For 12 crystals that contain fluorine, we collect here the volume per atom and density as obtained from PBE calculations carried out in VASP 6.6.1. The mean atomic mass listed in the table follows from the formula alone and was not computed.

| crystal | volume per atom (Å³) | mean atomic mass (u) | density (g/cm³) |
|---|---|---|---|
| Ca2SnF6 (Fm-3m) | 15.7 | 35 | 3.68 |
| TaF (zinc blende) | 15.0 | 100 | 11.07 |
| Y2F3 (P4/nmm) | 21.1 | 47 | 3.70 |
| DyBe2F2 (P-6m2) | 23.3 | 44 | 3.11 |
| SnF3 (P-62m) | 15.3 | 44 | 4.77 |
| PdGe3F4 (Pm-3m) | 15.9 | 50 | 5.22 |
| LiF (I4mm) | 8.3 | 13 | 2.59 |
| InF (zinc blende) | 24.5 | 67 | 4.54 |
| SiBF (P4/nmm) | 9.8 | 19 | 3.28 |
| TaOF (P4/mmm) | 12.4 | 72 | 9.62 |
| InNiF (P4/nmm) | 14.2 | 64 | 7.49 |
| Co4F (P6/mmm) | 14.7 | 51 | 5.75 |

The highest density in the table belongs to TaF (11.07 g/cm³), and the lowest to LiF (2.59 g/cm³). Crystals with a higher density tend to have a higher mean atomic mass as well.

Among the departures from this tendency is PdGe3F4. Its density of 5.22 g/cm³ exceeds the 4.54 g/cm³ of InF, whereas its mean atomic mass (50 u) is lower than the 67 u found for InF. It may seem surprising that InF is less dense than PdGe3F4 while having heavier atoms. The explanation is the volume per atom: 24.5 Å³ for InF against 15.9 Å³ for PdGe3F4. As density equals mean atomic mass divided by volume per atom, the extra room settles the comparison.